This entry records bulk modulus and volume per atom of 12 crystals of space group P6_3/mmc. The values were calculated with PET-OMat-S, using UPET.

| crystal | bulk modulus (GPa) | volume per atom (Å³) |
|---|---|---|
| Ac3Ge | 36 | 35.103 |
| CsZrCl3 | 16 | 30.866 |
| MgCl2 | 35 | 26.513 |
| CeIrAs | 125 | 20.557 |
| FeMoSn | 148 | 15.769 |
| Nb2GaC | 174 | 14.770 |
| ScN | 153 | 13.618 |
| MgF2 | 73 | 13.531 |
| TaC | 241 | 13.197 |
| GaN | 133 | 11.621 |
| WN | 366 | 10.300 |
| C | 426 | 5.736 |

A tendency showed between bulk modulus and volume per atom: as one rose, the other mostly fell. FeMoSn and MgF2 did not fit the tendency. FeMoSn had the higher bulk modulus, 148 GPa against 73 GPa, and still the larger volume per atom, 15.769 Å³ against 13.531 Å³. Of the crystals listed, C had the highest bulk modulus, 426 GPa, and CsZrCl3 the lowest bulk modulus, 16 GPa.